## Calculated mean nearest-neighbour distance and band gap of films with (110) faces

We computed the mean nearest-neighbour distance and band gap of 8 films with (110) faces with PBE+D3(BJ) in SIESTA. The values are listed below.

| crystal | crystal structure | film | mean nearest-neighbour distance (Å) | band gap (eV) |
|---|---|---|---|---|
| KNa2Cl3(110) | – | 8 Å, Na at the surface | 3.06 | 3.51 |
| Li2O(110) | antifluorite | 14.7 Å | 1.96 | 3.83 |
| Rb2KCl3(110) | – | 8 Å, Rb at the surface | 3.31 | 4.69 |
| Ba2AgSb(110) | Heusler | 8.9 Å | 3.52 | 0.17 |
| AlP(110) | zinc blende | 9.7 Å | 2.35 | 0.97 |
| CaGeN2(110) | I-42d | 5.7 Å | 1.98 | 1.59 |
| InP(110) | zinc blende | 6.2 Å | 2.56 | 0.68 |
| KCl(110) | – | 8 Å, K at the surface | 3.25 | 4.54 |

We find no clear connection between the mean nearest-neighbour distance and the band gap for these crystals. Among the crystals in the table, Ba2AgSb(110) has the largest mean nearest-neighbour distance (3.52 Å) and Li2O(110) has the smallest mean nearest-neighbour distance (1.96 Å).